Table of bulk modulus, volume per atom and Young's modulus for crystals that contain aluminium

Calculated bulk modulus, volume per atom and Young's modulus are given for 15 crystals that contain aluminium. The calculations used PET-OMat-S+D3(BJ) and were run in UPET.

| crystal | structure | bulk modulus (GPa) | volume per atom (Å³) | Young's modulus (GPa) |
|---|---|---|---|---|
| AlGaIn2Te4 | P3m1 | 26.68 | 32.43 | 38 |
| AlGaInSe2S | Cm | 27.35 | 24.99 | 39 |
| Al8Se5S3 | Cm | 29.08 | 23.42 | 44 |
| Al2GaSe2S | Cm | 31.57 | 23.48 | 48 |
| AlGa3Bi2Sb2 | C2 | 45.74 | 30.51 | 64 |
| AlGaBiSb | I2_12_12_1 | 46.54 | 30.56 | 66 |
| AlInSbAs | Pm | 53.23 | 28.62 | 66 |
| AlGaIn4As3P3 | Cm | 63.02 | 25.08 | 80 |
| AlB5As3N3 | C2 | 49.98 | 16.33 | 81 |
| AlGa2In3P6 | P3m1 | 71.85 | 22.83 | 94 |
| Sr6AlInN6 | P-6 | 63.30 | 19.65 | 95 |
| Al3GaRu2 | C2 | 176.80 | 13.68 | 244 |
| YSc3Al2N6 | C2 | 172.57 | 10.97 | 287 |
| GaAlN2 | P3m1 | 189.97 | 10.95 | 292 |
| Y2ScAlN4 | I4/mmm | 175.32 | 12.42 | 325 |

A higher bulk modulus mostly goes with a higher Young's modulus in this set. AlInSbAs and AlB5As3N3 do not follow this tendency. AlInSbAs has the higher bulk modulus (53.23 GPa against 49.98 GPa), but its Young's modulus (66 GPa) is lower than that of AlB5As3N3 (81 GPa). The 5 crystals that contain nitrogen have a mean bulk modulus of 130.23 GPa. For the others the mean is 57.19 GPa. These calculations do not establish whether all of these crystals can be made. Some exist only on paper.